Calculations with HSE06 in the unnamed plane-wave code gave the substitution energy, distance to the site's neighbours, maximum gap near the Fermi level and change in volume per atom for 10 point defects in crystals that contain selenium, which are tabulated below.

<table>
<tr><th>crystal</th><th>crystal structure</th><th>defect</th><th>substitution energy (eV)</th><th>mean distance to neighbours (Å)</th><th>max. gap near the Fermi level (eV)</th><th>change in volume (%)</th></tr>
<tr><td>CdSe</td><td>rock salt</td><td>Br-doped, cell of 32 atoms</td><td>-0.462</td><td>2.97</td><td>0.3</td><td>1.0</td></tr>
<tr><td>Mg3Pb4Se4S3</td><td>R3m</td><td>Cl-doped, cell of 42 atoms</td><td>-0.142</td><td>3.01</td><td>0.5</td><td>-0.1</td></tr>
<tr><td>PbSe</td><td>rock salt</td><td>V-doped, cell of 32 atoms</td><td>-0.769</td><td>2.84</td><td>0.6</td><td>-1.7</td></tr>
<tr><td>MgZn6Te2Se5</td><td>R3m</td><td>Sb-doped, cell of 42 atoms</td><td>2.882</td><td>2.99</td><td>0.7</td><td>0.7</td></tr>
<tr><td>SrAgBiSe3</td><td>P2_1/m</td><td>Sb-doped, cell of 24 atoms</td><td>0.485</td><td>2.92</td><td>1.4</td><td>-0.3</td></tr>
<tr><td>Mg2GaCuSe4</td><td>I-42m</td><td>I-doped, cell of 40 atoms</td><td>1.802</td><td>2.86</td><td>1.5</td><td>2.4</td></tr>
<tr><td>Mg2CdSeS2</td><td>Cmc2_1</td><td>Au-doped, cell of 36 atoms</td><td>4.270</td><td>2.57</td><td>1.8</td><td>0.1</td></tr>
<tr><td>MgCu2SiSe4</td><td>Pmn2_1</td><td>Ge-doped, cell of 32 atoms</td><td>0.539</td><td>2.38</td><td>1.9</td><td>0.7</td></tr>
<tr><td>MnGa2Se4</td><td>I-4</td><td>Cr-doped, cell of 35 atoms</td><td>0.886</td><td>2.54</td><td>1.9</td><td>0.3</td></tr>
<tr><td>In2SeS2</td><td>I4_1md</td><td>Po-doped, cell of 40 atoms</td><td>0.730</td><td>2.88</td><td>2.4</td><td>1.9</td></tr>
</table>

Across the table, the distance to the site's neighbours mostly decreased where the maximum gap near the Fermi level increased. One deviation concerned Po-doped In2SeS2 and Au-doped Mg2CdSeS2. Although Po-doped In2SeS2 had the larger maximum gap near the Fermi level, with 2.4 eV against 1.8 eV, its distance to the site's neighbours (2.88 Å) was larger than that of Au-doped Mg2CdSeS2 (2.57 Å). The maximum gap near the Fermi level ranged from 0.3 eV for Br-doped CdSe to 2.4 eV for Po-doped In2SeS2. The defects were treated as neutral, and their energies refer to atoms exchanged with the pure elements.